**Crystals of four elements: density, band gap and mean nearest-neighbour distance**

This table holds calculated density, band gap and mean nearest-neighbour distance for 11 crystals of four elements. The method was rev-vdW-DF2, run in CP2K.

```
crystal,structure,density (g/cm³),band gap (eV),mean nearest-neighbour distance (Å)
SbAsTe2Se,Imm2,6.17,0.00,2.969
Cd2HgTe2S,Imm2,6.02,0.00,2.735
Hg6TeSe2S3,P3m1,7.39,0.00,2.642
NbWSe3S,P3m1,7.21,0.00,2.545
Al3SbAsP,P3m1,3.48,0.60,2.469
HfSnPb2O6,I4mm,9.41,2.38,2.163
Si3GeSnC,Cm,4.09,0.00,2.150
YAl2InN4,P-42m,4.79,1.22,2.009
LuYAl2O6,Fm-3m,6.89,2.92,1.993
ScAl4GaN6,Cm,3.74,3.52,1.918
AgCSN,R3m,3.05,2.05,1.551
```

Take the averages. The 3 crystals that contain selenium come to 0.00 eV in band gap, and the rest to 1.59 eV. Crystals with a larger band gap tend to have a smaller mean nearest-neighbour distance. The rule is not strict. Al3SbAsP and Si3GeSnC break the pattern. With 0.60 eV against 0.00 eV, Al3SbAsP has the larger band gap. Its mean nearest-neighbour distance of 2.469 Å is larger than the 2.150 Å of Si3GeSnC.